### A table of density and mean nearest-neighbour distance for crystals that contain tin

We calculated the density and mean nearest-neighbour distance of 7 crystals that contain tin with vdW-DF-cx, using SIESTA. The results are shown in the table below. The mean atomic mass is given for reference. It follows from the formula and is not something the calculations produce.

```json
[
  {"crystal": "Ge5Sn3", "structure": "Pm", "density (g/cm³)": 5.29, "mean atomic mass (u)": 90, "mean nearest-neighbour distance (Å)": 2.581},
  {"crystal": "SnO", "structure": "P4/nmm", "density (g/cm³)": 6.23, "mean atomic mass (u)": 67, "mean nearest-neighbour distance (Å)": 2.264},
  {"crystal": "SnPbTe2", "structure": "P4/mmm", "density (g/cm³)": 7.22, "mean atomic mass (u)": 145, "mean nearest-neighbour distance (Å)": 3.220},
  {"crystal": "PdRuSn8", "structure": "I-4c2", "density (g/cm³)": 8.04, "mean atomic mass (u)": 116, "mean nearest-neighbour distance (Å)": 2.784},
  {"crystal": "SnPbO3", "structure": "P4mm", "density (g/cm³)": 8.73, "mean atomic mass (u)": 75, "mean nearest-neighbour distance (Å)": 2.157},
  {"crystal": "Cu3AuSn4", "structure": "Pmma", "density (g/cm³)": 8.93, "mean atomic mass (u)": 108, "mean nearest-neighbour distance (Å)": 2.661},
  {"crystal": "Ni3Cu3Sn2", "structure": "Amm2", "density (g/cm³)": 9.48, "mean atomic mass (u)": 76, "mean nearest-neighbour distance (Å)": 2.544}
]
```

Of all the crystals in the table, SnPbTe2 has the largest mean nearest-neighbour distance, at 3.220 Å, and SnPbO3 has the smallest mean nearest-neighbour distance, at 2.157 Å. Comparing any two crystals in the table, the one with the larger mean nearest-neighbour distance will usually have the higher mean atomic mass too. This is a general pattern rather than a rule without exceptions. One exception is given by SnO and SnPbO3, with values of mean nearest-neighbour distance of 2.264 Å and 2.157 Å and values of mean atomic mass of 67 u and 75 u. Here the crystal with the larger mean nearest-neighbour distance, SnO, has the lower mean atomic mass.